Degree of spin polarisation near the Fermi level and Fermi velocity in a set of crystals of two elements

Using FLEUR with PW91, we calculated the degree of spin polarisation near the Fermi level and Fermi velocity for 9 crystals of two elements. The table shows what came out. All structures used here had first been relaxed with PBEsol.

| crystal | structure | degree of spin polarisation (%) | mean Fermi velocity (×10⁵ m/s) |
|---|---|---|---|
| FePt | P4/mmm | 35.1 | 5.259 |
| Fe3Sn | Fm-3m | 35.4 | 3.322 |
| VTe2 | CdI2 type | 0.2 | 3.192 |
| FeNi3 | Cu3Au type | 58.7 | 2.941 |
| FeGe | P6_3/mmc | 59.0 | 2.738 |
| GaFe3 | Cu3Au type | 1.7 | 2.672 |
| Ni2Pd | P-3m1 | 76.0 | 2.629 |
| Ni3Pt | Cu3Au type | 60.7 | 2.592 |
| Fe3Ge | Cu3Au type | 61.8 | 2.481 |

Of the crystals in the table, Ni2Pd has the highest degree of spin polarisation near the Fermi level, at 76.0 %, and VTe2 has the lowest degree of spin polarisation near the Fermi level, at 0.2 %. Crystals with a higher degree of spin polarisation near the Fermi level mostly have a lower Fermi velocity.

Not every pair fits. FePt has a degree of spin polarisation near the Fermi level of 35.1 % and VTe2 one of 0.2 %, so the degree of spin polarisation near the Fermi level of FePt is higher, but the Fermi velocity of FePt is higher: 5.259 ×10⁵ m/s, compared with 3.192 ×10⁵ m/s for VTe2. The mean degree of spin polarisation near the Fermi level is 65.1 % for the 3 crystals that contain nickel and 32.2 % for those that do not.